**Table of change in volume per atom, substitution energy and distance to the site's neighbours for point defects in crystals that contain arsenic**

Here we collect 13 point defects in crystals that contain arsenic. For each, the change in volume per atom, substitution energy and distance to the site's neighbours were calculated with r2SCAN, using the unnamed plane-wave code.

```
crystal       crystal structure                      defect  change in volume (%)  substitution energy (eV)  mean distance to neighbours (Å)
CdAs2                    I4_122  In-doped, cell of 24 atoms                   1.6                      1.67                           2.8247
In5As3P2                   Imm2  Pb-doped, cell of 30 atoms                   1.7                      1.48                           2.7642
In7As6P                      R3  Pb-doped, cell of 28 atoms                   1.8                      1.42                           2.7813
Al2In3SbAs4                  Cm  Pb-doped, cell of 30 atoms                   1.7                      1.41                           2.7871
ZnCdSi2As4                  I-4  Au-doped, cell of 64 atoms                   0.3                      1.36                           2.5358
In4SbAs2P                  P3m1  Sn-doped, cell of 32 atoms                   1.7                      1.23                           2.7455
In4Sb3As                  P-43m  Hg-doped, cell of 32 atoms                  -0.4                      1.00                           2.7673
Sn4As3                     R-3m  Si-doped, cell of 28 atoms                  -1.0                      0.93                           2.8094
Al2In5Sb3As4                R3m  Zn-doped, cell of 42 atoms                  -0.5                      0.59                           2.6200
Al4Ga2Sb5As                P3m1  Mg-doped, cell of 48 atoms                   0.5                      0.43                           2.7398
GaInBiAs                    R3m  Zn-doped, cell of 28 atoms                  -1.9                      0.34                           2.5672
CuAsS                      Pnma  Mn-doped, cell of 24 atoms                   2.0                     -0.21                           2.4426
Nb2AsP                     Imm2   S-doped, cell of 36 atoms                  -0.6                     -0.90                           2.5697
```

The substitution energy ranges from -0.90 eV for S-doped Nb2AsP up to 1.67 eV for In-doped CdAs2. There is a general tendency for the distance to the site's neighbours to be larger in crystals whose substitution energy is higher. Compare Pb-doped In5As3P2 with Si-doped Sn4As3. Although the substitution energy of Pb-doped In5As3P2 (1.48 eV) is higher than that of Si-doped Sn4As3 (0.93 eV), the distance to the site's neighbours of Pb-doped In5As3P2 (2.7642 Å) is smaller than that of Si-doped Sn4As3 (2.8094 Å). The defects are neutral, and their energies refer to atoms exchanged with the pure elements.